**Results for films that contain zinc: surface energy and band gap**

The surface energy and band gap of 15 films that contain zinc were computed in GPAW 26.7.0 at the PBEsol level and are listed here.

| crystal | crystal structure | film | surface energy (J/m²) | band gap (eV) |
|---|---|---|---|---|
| ZnSnTe3(11-20) | R3m | 4.2 Å | 0.143 | 0.9 |
| ZnTl2GeSe4(100) | I-42m | 7.9 Å | 0.255 | 0.8 |
| ZnCdTeSe(11-20) | R3m | 8.6 Å | 0.329 | 1.5 |
| MgZnTe2(11-20) | R3m | 11.0 Å | 0.331 | 1.9 |
| CaZnCdSb2(11-20) | P3m1 | 4.5 Å | 0.489 | 1.3 |
| MgZn2SeS2(11-20) | P3m1 | 7.8 Å | 0.498 | 2.5 |
| ZnS(110) | zinc blende | 15.2 Å | 0.536 | 2.3 |
| Li6ZnAg(10-10) | R-3m | 5.2 Å | 0.589 | 0.0 |
| ZnO(001) | rock salt | 12.8 Å | 0.786 | 0.8 |
| CeZnSbO(100) | P4/nmm | 8.2 Å | 0.809 | 0.0 |
| ZnNiSn2(11-20) | P-3m1 | 6.2 Å | 1.052 | 0.0 |
| ZnCu(10-10) | R-3m | 4.5 Å | 1.321 | 0.0 |
| ZnPt(001) | P2_13 | 7.3 Å | 1.483 | 0.0 |
| ZnNi2Cu(110) | Heusler | 8.0 Å | 1.940 | 0.0 |
| TiZn(110) | CsCl type | 11.0 Å | 2.133 | 0.0 |

The highest surface energy in the table belongs to TiZn(110), at 2.133 J/m², and the lowest to ZnSnTe3(11-20), at 0.143 J/m². In most pairs, the crystal with the higher surface energy has the smaller band gap. The tendency fails for MgZn2SeS2(11-20) and ZnSnTe3(11-20). Although MgZn2SeS2(11-20) has the higher surface energy, 0.498 J/m² against 0.143 J/m², its band gap of 2.5 eV is larger than the 0.9 eV of ZnSnTe3(11-20).